# Crystals of space group Cm: minimum direct gaps

We calculated the minimum direct gaps of 10 crystals of space group Cm. The method was LDA, and the program was GPAW 26.7.0. The crystal structures were relaxed beforehand with r2SCAN+D3(BJ). The column for mean atomic mass needs no calculation. The formula of each crystal determines it.

| crystal | mean atomic mass (u) | minimum direct gap (eV) |
|---|---|---|
| Ga3In3Se4S2 | 78 | 0.553 |
| In6TeSe2S3 | 89 | 0.335 |
| AlIn7Se8 | 91 | 0.379 |
| W2SnSe2S4 | 86 | 0.486 |
| AlIn7Te8 | 116 | 0.306 |
| In6Te2Se3S | 101 | 0.259 |
| GaIn3Se3S | 85 | 0.373 |
| W2TeSe2S | 114 | 1.202 |
| HfSeS | 97 | 1.266 |
| AlIn7S8 | 68 | 0.807 |

The data give no sign of a systematic connection between mean atomic mass and minimum direct gap.